## Crystals that contain hydrogen: longitudinal speed of sound and elastic constant C13

The longitudinal speed of sound and elastic constant C13 of 10 crystals that contain hydrogen are given below. Each value is a calculated result. The calculations used PBE in SIESTA.

```
crystal  structure  longitudinal speed of sound (km/s)  C13 (GPa)
KNaH2       P4/mmm                                 5.0          9
CuH       wurtzite                                 4.9         93
Mg2AsH      P4/mmm                                 6.0         15
NaHF2         R-3m                                 4.7         22
RbKH2         R-3m                                 3.5          7
ZrH2        I4/mmm                                 5.6        109
Ca2AsH      P4/mmm                                 5.4          9
Li2PtH4     I4/mmm                                 3.1          8
TiH2        I4/mmm                                 6.6        121
Li2NiH4     I4/mmm                                 4.8          3
```

The elastic constant C13 mostly grows with the longitudinal speed of sound. A few crystals may break this pattern. Compare KNaH2 with NaHF2. The longitudinal speed of sound is higher for KNaH2, at 5.0 km/s against 4.7 km/s. The elastic constant C13 of KNaH2, 9 GPa, is nevertheless lower than that of NaHF2, 22 GPa. Compare also Mg2AsH with CuH. The longitudinal speed of sound is higher for Mg2AsH, at 6.0 km/s against 4.9 km/s. The elastic constant C13 does not follow. For Mg2AsH it is 15 GPa, and for CuH it is 93 GPa, so it is lower for Mg2AsH.